## Point defects in crystals that contain antimony: change in volume per atom and distance to the site's neighbours

Below you find the change in volume per atom and distance to the site's neighbours of 12 point defects in crystals that contain antimony. None of these values were measured. They were calculated with PBEsol in VASP.

```
crystal      crystal structure                                                                 defect  change in volume (%)  mean distance to neighbours (Å)
In4Sb3N                  P-4m2                                                               6.25% Cd                −0.361                           2.4358
Al7Sb3As2P2                R3m                                                               16.7% Si                 0.262                           2.4578
Al2InSb2As                P3m1                                             Si-doped, cell of 24 atoms                −2.078                           2.4597
Al7Sb3As4                  R3m                                             Si-doped, cell of 42 atoms                −0.217                           2.4617
AlIn2SbP2                 Imm2                                             Si-doped, cell of 30 atoms                −1.771                           2.5031
In2SbAs                    R3m                                             Ga-doped, cell of 28 atoms                −1.195                           2.5789
SrMgCuSb2                 P3m1                                             Ge-doped, cell of 30 atoms                −1.174                           2.5847
Ga2In3Sb5                   Cm                                             Si-doped, cell of 30 atoms                 0.367                           2.6411
AlGaInSb3                 P3m1                                             Mg-doped, cell of 24 atoms                 0.683                           2.7510
GaIn2Sb2As                P3m1                                                               8.33% Pb                 1.100                           2.8916
AlSb                    Cmc2_1  Pb-doped, +0.5% biaxial strain in the (11-20) plane, cell of 32 atoms                 1.125                           2.9416
Lu4Sb3P                  Pm-3m                                             Ca-doped, cell of 32 atoms                 0.889                           2.9886
```

Now compare the change in volume per atom with the distance to the site's neighbours. Crystals with a larger change in volume per atom mostly have a larger distance to the site's neighbours as well. This is a tendency, not a strict rule. Take Al7Sb3As2P2 with 16.7% Si and Ga-doped In2SbAs as a counterexample. Their change in volume per atom values are 0.262 % and −1.195 %. Their distance to the site's neighbours values are 2.4578 Å and 2.5789 Å. So Al7Sb3As2P2 with 16.7% Si has the larger change in volume per atom, but its distance to the site's neighbours is smaller.

Let us start with the change in volume per atom. Pb-doped AlSb has the largest change in volume per atom in the table, at 1.125 %. Si-doped Al2InSb2As has the smallest, at −2.078 %. Take the 3 crystals that contain gallium. Their change in volume per atom averages 0.717 %. The other crystals average −0.502 %.